**Data set: effective hole mass and band gap of crystals that contain tellurium**

We calculate the effective hole mass and band gap of 6 crystals that contain tellurium with mBJ, running VASP, and collect the results in this table. Before these calculations, we relax all crystal structures with r2SCAN+D3(BJ). We derive the mean atomic mass from the chemical formula, not from the calculations.

```
crystal      structure  hole mass (mₑ)  mean atomic mass (u)  band gap (eV)
In8Te2Se3S3         Cm           0.390                    94            1.3
Al8Te2Se3S3         Cm           0.467                    50            1.9
Ga8Te2Se3S3         Cm           0.518                    72            1.8
Te2C              Pnma           0.687                    89            1.0
Hg4TeSO8            P2           0.770                    78            2.1
Hg2TeO4           P2/c           0.904                    85            1.4
```

In these data, the effective hole mass does not follow the band gap in any clear way. The series Al8Te2Se3S3 0.467 mₑ, Ga8Te2Se3S3 0.518 mₑ, In8Te2Se3S3 0.390 mₑ, in which one element descends its group, shows no consistent rise or fall in the effective hole mass.